### Point defects in crystals that contain oxygen: gap between filled and empty levels and maximum atomic spin moment

The table below lists the gap between filled and empty levels and maximum atomic spin moment of 9 point defects in crystals that contain oxygen, all calculated with SCAN in VASP. Before these calculations, all structures were relaxed with r2SCAN.

```
crystal    crystal structure                                      defect  gap between filled and empty levels (eV)  max. spin moment of an atom (μB)
ZrO2                  Pca2_1                Zr vacancy, cell of 23 atoms                                       0.3                               0.8
ZrGeO4                I4_1/a                  Ta-doped, cell of 24 atoms                                       0.7                               0.7
SiO2                      C2                                     4.17% N                                       1.7                               0.6
HfSn3O8                 Pmmm  Sn vacancy (site 3 of 3), cell of 23 atoms                                       0.0                               0.5
SiGeN2O                 P2_1                                    16.7% As                                       1.4                               0.4
TaNO                  P2_1/c                   P-doped, cell of 24 atoms                                       0.7                               0.3
NaNO2                   Imm2                                       25% C                                       1.5                               0.3
LiHO                       –         Li vacancy, sheet, cell of 23 atoms                                       0.0                               0.2
CaH2CClO3               C2/m                  Sc-doped, cell of 32 atoms                                       0.7                               0.1
```

For the 3 entries that contain nitrogen, the gap between filled and empty levels averages 1.2 eV. The corresponding mean for the other entries is 0.6 eV. The gap between filled and empty levels and the maximum atomic spin moment appear to be unrelated for the crystals considered here.